Computed volume per atom, band gap and effective hole mass for crystals that contain cadmium

For 6 crystals that contain cadmium, the volume per atom, band gap and effective hole mass were calculated in VASP with PBE+D3(BJ)+U, and the table collects the results.

| crystal | structure | volume per atom (Å³) | band gap (eV) | hole mass (mₑ) |
|---|---|---|---|---|
| Li4ZnCd3As4 | P-43m | 19.10 | 0.4 | 0.095 |
| MgZn2CdS4 | P3m1 | 21.06 | 1.9 | 0.603 |
| Mg2Zn3CdSe3S3 | P31m | 22.61 | 1.5 | 0.490 |
| MgZn3Cd2Se3S3 | P31m | 23.04 | 1.1 | 0.400 |
| Mg2Zn3CdSe6 | P31m | 24.45 | 1.6 | 0.381 |
| MgZn3Cd2Se6 | P31m | 24.89 | 1.2 | 0.328 |

Where the effective hole mass was larger, the band gap was usually larger too. A counterexample was Mg2Zn3CdSe3S3 compared with Mg2Zn3CdSe6. Its effective hole mass of 0.490 mₑ exceeded the 0.381 mₑ of Mg2Zn3CdSe6, but its band gap of 1.5 eV was smaller than the 1.6 eV of Mg2Zn3CdSe6. At the top of the range in effective hole mass stood MgZn2CdS4 with 0.603 mₑ, and at the bottom Li4ZnCd3As4 with 0.095 mₑ.